The table lists the calculated ionisation energy, band gap and electron affinity of 9 films with (110) faces. All values were obtained with r2SCAN+rVV10 in VASP. The structures used here were obtained from a previous relaxation with PBEsol.

```
crystal        crystal structure    film  ionisation energy (eV)  band gap (eV)  electron affinity (eV)
Hg2TeSe(110)              Pmc2_1   3.9 Å                    5.29          1.135                   4.156
RbH(110)               rock salt   6.3 Å                    3.23          2.490                   0.742
TiO2(110)                 rutile  13.0 Å                    7.80          2.466                   5.339
MgO(110)               rock salt  17.9 Å                    4.87          2.640                   2.230
PbSe(110)              rock salt   8.6 Å                    4.83          1.312                   3.518
SiO2(110)                 C222_1  13.1 Å                    6.75          2.265                   4.489
Cd2As2O7(110)               C2/m  16.4 Å                    7.58          2.431                   5.145
ZrNF(110)           half-Heusler   9.1 Å                    5.04          3.256                   1.782
Pb4Se3S(110)              P4/mmm  15.1 Å                    4.51          0.869                   3.645
```

Of the crystals listed, TiO2(110) has the largest electron affinity (5.339 eV) and RbH(110) the smallest electron affinity (0.742 eV). Where the ionisation energy is higher, the electron affinity is mostly larger too. Counter to this tendency, the electron affinity of ZrNF(110) (1.782 eV) is smaller than that of Pb4Se3S(110) (3.645 eV), even though the ionisation energy of ZrNF(110) is higher (5.04 eV vs 4.51 eV). A mean electron affinity of 4.301 eV is obtained for the 4 crystals that contain oxygen, compared with 2.769 eV for the rest.